For 16 crystals of space group R3m, effective electron mass and volume per atom were calculated with PBEsol using Quantum ESPRESSO. The results are tabulated below. Unlike the other columns, the mean atomic mass comes from the formula alone.

| crystal | electron mass (mₑ) | volume per atom (Å³) | mean atomic mass (u) |
|---|---|---|---|
| KCNO | 0.670 | 19.7 | 20.28 |
| ScAlO3 | 2.273 | 10.1 | 23.99 |
| MgAlGaO4 | 0.307 | 10.3 | 26.43 |
| K3LiNb4O12 | 0.756 | 12.7 | 34.39 |
| Si9Ge5 | 0.270 | 20.9 | 43.99 |
| ScInN2 | 0.200 | 14.8 | 46.95 |
| Al2SbP | 0.158 | 24.5 | 51.67 |
| Y2GaInN4 | 0.319 | 12.6 | 52.30 |
| Ga3InP4 | 0.114 | 21.3 | 55.99 |
| Zn5Se2S3 | 0.138 | 20.4 | 58.10 |
| AlBSbAs | 0.323 | 20.5 | 58.62 |
| Zn7Se3S4 | 0.136 | 20.5 | 58.77 |
| ZnAlAsSe | 0.109 | 22.6 | 61.56 |
| Hf2GeN4 | 0.162 | 12.2 | 69.38 |
| ZrHfPb2O6 | 0.346 | 14.4 | 78.01 |
| Zn5Te4Se | 0.097 | 26.8 | 91.63 |

A larger effective electron mass generally goes with a smaller volume per atom in this set. An exception: the effective electron mass of KCNO is larger than that of Hf2GeN4 (0.670 mₑ against 0.162 mₑ), whereas its volume per atom is larger (19.7 Å³ against 12.2 Å³).